**Point defects in crystals that contain boron: distance to the site's neighbours and density of states near the Fermi level from calculation**

Unnamed-code calculations at the r2SCAN level supplied the distance to the site's neighbours and density of states near the Fermi level of the 10 point defects in crystals that contain boron collected here.

```
crystal  crystal structure                      defect  mean distance to neighbours (Å)  DOS within 0.4 eV of the Fermi level (states/eV per atom)
TiB2                P6/mmm  Sc-doped, cell of 24 atoms                           2.4164                                                       0.12
YB2C2               P4/mbm  Sc-doped, cell of 40 atoms                           2.6710                                                       0.17
AgBF5                 P4/n                      2.5% O                           1.9170                                                       0.19
MgB2                P6/mmm  Ga-doped, cell of 72 atoms                           2.0092                                                       0.21
ThB6                 Pm-3m  Zr-doped, cell of 28 atoms                           3.0799                                                       0.24
MoB2              P6_3/mmc                     3.12% C                           1.6873                                                       0.29
ThB2C                 R-3m   P-doped, cell of 24 atoms                           1.6890                                                       0.31
ThIr3B2             P6/mmm  Pd-doped, cell of 36 atoms                           2.2945                                                       0.35
ThCr2B6               Immm                     5.56% F                           2.0966                                                       0.43
CrB                   Cmcm   W-doped, cell of 24 atoms                           2.2500                                                       0.62
```

Of all the crystals listed, Zr-doped ThB6 has the largest distance to the site's neighbours (3.0799 Å) and MoB2 with 3.12% C the smallest distance to the site's neighbours (1.6873 Å). As far as this table goes, distance to the site's neighbours and density of states near the Fermi level appear unrelated. Compare Pd-doped ThIr3B2 and W-doped CrB: nearly equal in distance to the site's neighbours (2.2945 Å and 2.2500 Å), they differ clearly in density of states near the Fermi level (0.35 states/eV per atom and 0.62 states/eV per atom).